Density of states near the Fermi level, surface energy and work function of films that contain silicon

These 19 films that contain silicon are listed with their density of states near the Fermi level, surface energy and work function, which we calculated with PBE in CP2K.

| crystal | crystal structure | film | DOS within 0.2 eV of the Fermi level (states/eV per atom) | surface energy (J/m²) | work function (eV) |
|---|---|---|---|---|---|
| Pt2Si3(0001) | P6_3/mmc | 6.1 Å | 0.33 | 1.160 | 4.288 |
| TiPdSi2(010) | Pmc2_1 | 9.6 Å | 0.55 | 1.295 | 4.635 |
| NbWSi4(010) | Cmmm | 16.1 Å | 0.37 | 2.140 | 4.376 |
| Ni2RuSi6(001) | Immm | 17.5 Å | 0.41 | 1.659 | 4.884 |
| WMoSi4(100) | Cmmm | 6.8 Å | 0.64 | 2.246 | 4.352 |
| TiNbSi4(110) | F222 | 6.3 Å | 0.60 | 2.394 | 4.301 |
| PdSi(010) | Pnma | 5.2 Å | 0.39 | 1.267 | 4.612 |
| MoSiGe(100) | I4mm | 9.8 Å | 0.56 | 2.217 | 4.667 |
| HfTiSiC(010) | Pmc2_1 | 14.4 Å | 0.44 | 1.980 | 4.028 |
| TiTaSi2(100) | Immm | 3.6 Å | 0.96 | 2.075 | 3.725 |
| CoNi2Si6(10-10) | P-3m1 | 6.6 Å | 0.53 | 1.584 | 4.770 |
| TaSiAs(100) | P4/nmm | 5.3 Å | 0.84 | 2.017 | 4.720 |
| ZrTa2Si6(001) | C222 | 20.1 Å | 0.37 | 2.387 | 4.265 |
| CaSi2(11-20) | CdI2 type | 3.9 Å | 0.40 | 0.861 | 4.439 |
| CaCu2Si2(100) | I4/mmm | 6.1 Å | 0.34 | 1.207 | 4.190 |
| VW2Si4Ge2(010) | Fmmm | 12.0 Å | 0.63 | 1.929 | 4.381 |
| Ti2SiGe(110) | P2/m | 6.8 Å | 0.79 | 1.244 | 4.216 |
| W2Si3Ge(001) | Imma | 12.0 Å | 0.55 | 2.121 | 4.495 |
| ZrHfSi4(010) | Amm2 | 5.5 Å | 0.75 | 2.028 | 4.606 |

Knowing the work function here tells you little about the density of states near the Fermi level. The largest work function belongs to Ni2RuSi6(001), at 4.884 eV, and the smallest work function to TiTaSi2(100), at 3.725 eV.